### Calculated density, formation energy and band gap for crystals that contain zinc

We calculated density, formation energy and band gap for 7 crystals that contain zinc. All values come from rev-vdW-DF2 calculations carried out in CP2K.

```
crystal    structure  density (g/cm³)  formation energy (eV/atom)  band gap (eV)
Mg3ZnS4         R-3m              3.1                      -1.318           1.58
ZnAlInSe4        I-4              4.8                      -0.702           1.34
CdZnS2          P3m1              4.4                      -0.805           1.14
ZnIn2Se4         I-4              5.3                      -0.557           0.81
Mg3ZnSe4        R-3m              4.5                      -1.006           0.68
ZnHgS2          P3m1              5.9                      -0.502           0.25
HgZnTe2         P3m1              6.5                      -0.230           0.00
```

The density ranges from 3.1 g/cm³ for Mg3ZnS4 to 6.5 g/cm³ for HgZnTe2. There is a general tendency for a higher formation energy to go with a higher density. A departure from this pattern is seen for CdZnS2 and Mg3ZnSe4. Their formation energies are -0.805 eV/atom and -1.006 eV/atom, so CdZnS2 has the higher formation energy, but the densities are 4.4 g/cm³ and 4.5 g/cm³, so the density of CdZnS2 is lower.